The table below lists the bulk modulus and mean nearest-neighbour distance of 16 crystals that contain indium. I calculated all values with MACE-MPA-0 in MACE 0.3.16.

```json
[
  {"crystal": "InCo4AuSe8", "structure": "F-43m", "bulk modulus (GPa)": 79.79, "mean nearest-neighbour distance (Å)": 2.44},
  {"crystal": "Zn3AlGa2In3O12", "structure": "Cm", "bulk modulus (GPa)": 153.24, "mean nearest-neighbour distance (Å)": 1.99},
  {"crystal": "LuInSi2O7", "structure": "C2", "bulk modulus (GPa)": 146.77, "mean nearest-neighbour distance (Å)": 1.74},
  {"crystal": "Zn2AlGa2InO8", "structure": "Pm", "bulk modulus (GPa)": 160.05, "mean nearest-neighbour distance (Å)": 1.96},
  {"crystal": "YSc3In2P6", "structure": "C2/m", "bulk modulus (GPa)": 86.73, "mean nearest-neighbour distance (Å)": 2.69},
  {"crystal": "La2InCu", "structure": "P4/mmm", "bulk modulus (GPa)": 45.04, "mean nearest-neighbour distance (Å)": 3.24},
  {"crystal": "InAuS2", "structure": "R-3m", "bulk modulus (GPa)": 62.96, "mean nearest-neighbour distance (Å)": 2.39},
  {"crystal": "AlIn4SbP4", "structure": "Cm", "bulk modulus (GPa)": 65.66, "mean nearest-neighbour distance (Å)": 2.53},
  {"crystal": "GaInBSb3", "structure": "Cm", "bulk modulus (GPa)": 54.10, "mean nearest-neighbour distance (Å)": 2.52},
  {"crystal": "InN", "structure": "NiAs type", "bulk modulus (GPa)": 168.87, "mean nearest-neighbour distance (Å)": 2.36},
  {"crystal": "Y3Al4InO12", "structure": "R3", "bulk modulus (GPa)": 174.19, "mean nearest-neighbour distance (Å)": 2.01},
  {"crystal": "AlIn3N4", "structure": "P3m1", "bulk modulus (GPa)": 130.56, "mean nearest-neighbour distance (Å)": 2.07},
  {"crystal": "AlGaIn2O4", "structure": "P-31m", "bulk modulus (GPa)": 129.04, "mean nearest-neighbour distance (Å)": 2.06},
  {"crystal": "AlGaIn3As3N2", "structure": "Cm", "bulk modulus (GPa)": 71.94, "mean nearest-neighbour distance (Å)": 2.21},
  {"crystal": "Al3InAg2", "structure": "Fmm2", "bulk modulus (GPa)": 65.75, "mean nearest-neighbour distance (Å)": 2.77},
  {"crystal": "Al2GaIn9As12", "structure": "Cm", "bulk modulus (GPa)": 54.49, "mean nearest-neighbour distance (Å)": 2.60}
]
```

Of all the crystals here, Y3Al4InO12 has the highest bulk modulus (174.19 GPa), while La2InCu has the lowest (45.04 GPa). A larger mean nearest-neighbour distance usually goes with a lower bulk modulus here. YSc3In2P6 and InAuS2 go against this: with 2.69 Å against 2.39 Å, YSc3In2P6 has the larger mean nearest-neighbour distance, while its bulk modulus (86.73 GPa) is higher than that of InAuS2 (62.96 GPa). Of the crystals in the table, 5 contain oxygen. Their mean bulk modulus is 152.66 GPa, while the others average 80.54 GPa. A similar mean nearest-neighbour distance does not guarantee a similar bulk modulus. InAuS2 has 2.39 Å and InN has 2.36 Å, but their bulk moduli are 62.96 GPa and 168.87 GPa.